Calculations with RPBE, run in SIESTA 5.4.2, provide the density, formation energy and mean nearest-neighbour distance of the 11 crystals that contain cadmium in the table below. Unlike the other columns, the mean atomic mass comes from the formula alone, not from the calculations.

| crystal | structure | density (g/cm³) | formation energy (eV/atom) | mean nearest-neighbour distance (Å) | mean atomic mass (u) |
|---|---|---|---|---|---|
| Mg3Cd | P6_3/mmc | 3.4 | −0.0828 | 3.158 | 46 |
| ZnBe2Cd3Se5S | P3m1 | 4.7 | −0.5493 | 2.452 | 71 |
| CdNiPCl | I-4m2 | 4.9 | −0.0334 | 2.506 | 59 |
| Cd5TeSe2S2 | R3m | 4.9 | −0.5870 | 2.680 | 91 |
| Mg2ZnCdO4 | P4mm | 5.3 | −1.8259 | 2.149 | 36 |
| La2CdSi | Amm2 | 5.8 | −0.4574 | 3.039 | 105 |
| La2GaCd | Amm2 | 6.2 | −0.3948 | 3.160 | 115 |
| La2CdGe | Amm2 | 6.2 | −0.5454 | 3.091 | 116 |
| Cd3TeC | Pmmm | 6.5 | 0.5036 | 2.480 | 95 |
| La2CdPb | Amm2 | 7.2 | −0.4258 | 3.284 | 149 |
| ZnCdO2 | R-3m | 7.2 | −1.2486 | 2.254 | 52 |

The smallest mean nearest-neighbour distance belongs to Mg2ZnCdO4 (2.149 Å), the largest mean nearest-neighbour distance to La2CdPb (3.284 Å). When we move to crystals whose mean atomic mass is higher, the mean nearest-neighbour distance mostly becomes larger too. The tendency does not hold for Cd3TeC and Mg3Cd. Although Cd3TeC has a higher mean atomic mass (95 u against 46 u), its mean nearest-neighbour distance is smaller than that of Mg3Cd (2.480 Å against 3.158 Å).

The densities here come from RPBE, which usually gives slightly too large volumes and hence slightly too low densities.